For 15 gallium vacancies, the table gives the maximum shift of a host atom, defect formation energy and outward shift of the neighbours as calculated with SevenNet-l3i5 in SevenNet.

| crystal | crystal structure | defect | max. shift of a host atom (Å) | defect formation energy (eV) | mean outward shift of neighbours (Å) |
|---|---|---|---|---|---|
| AlGaO3 | R3c | Ga vacancy, cell of 39 atoms | 0.201 | 8.560 | 0.15 |
| Al3GaO6 | R3 | Ga vacancy, cell of 39 atoms | 0.194 | 8.333 | 0.12 |
| AlGa4InN6 | P3m1 | Ga vacancy (site 1 of 4), cell of 35 atoms | 0.280 | 6.929 | 0.26 |
| GaIn3N4 | P3m1 | Ga vacancy, cell of 31 atoms | 0.298 | 6.668 | 0.28 |
| GaCuO2 | P6_3/mmc | Ga vacancy, cell of 31 atoms | 0.188 | 6.213 | 0.11 |
| NbGaC2 | P6_3mc | Ga vacancy, cell of 31 atoms | 0.315 | 3.601 | 0.04 |
| Al2Ga5As5P2 | R3m | Ga vacancy (site 5 of 5), cell of 41 atoms | 0.307 | 2.924 | -0.12 |
| Ga2AsP | Cmm2 | Ga vacancy (site 4 of 4), cell of 31 atoms | 0.313 | 2.591 | -0.22 |
| AlGa2As3 | I-4m2 | Ga vacancy, cell of 53 atoms | 0.256 | 2.035 | -0.24 |
| AlGa5Se3S3 | – | Ga vacancy (next to 1 Al, 2 S and 1 Se), sheet, cell of 35 atoms | 1.039 | 1.828 | -0.41 |
| AlGaBAs3 | P3m1 | Ga vacancy, cell of 23 atoms | 0.327 | 1.705 | -0.26 |
| AlGa2Sb2As | Cm | Ga vacancy (site 3 of 4), cell of 35 atoms | 0.338 | 1.398 | -0.27 |
| AlGa4InSb6 | P3m1 | Ga vacancy (site 1 of 4), cell of 35 atoms | 0.335 | 1.318 | -0.25 |
| GaSb | zinc blende | Ga vacancy, cell of 31 atoms | 0.268 | 1.103 | -0.27 |
| TaNbGa6 | C2/m | Ga vacancy (next to 8 Ga, 1 Nb and 3 Ta), cell of 23 atoms | 0.185 | 1.050 | -0.07 |

Crystals with a higher defect formation energy mostly have a larger outward shift of the neighbours as well. The Ga vacancy in AlGa5Se3S3 goes against this: its defect formation energy is higher than that of the Ga vacancy in TaNbGa6 (1.828 eV against 1.050 eV), yet its outward shift of the neighbours is smaller (-0.41 Å against -0.07 Å).

The outward shift of the neighbours averages 0.13 Å among the 3 crystals that contain oxygen and -0.13 Å among the rest. The outward shift of the neighbours ranges from -0.41 Å for the Ga vacancy in AlGa5Se3S3 to 0.28 Å for the Ga vacancy in GaIn3N4.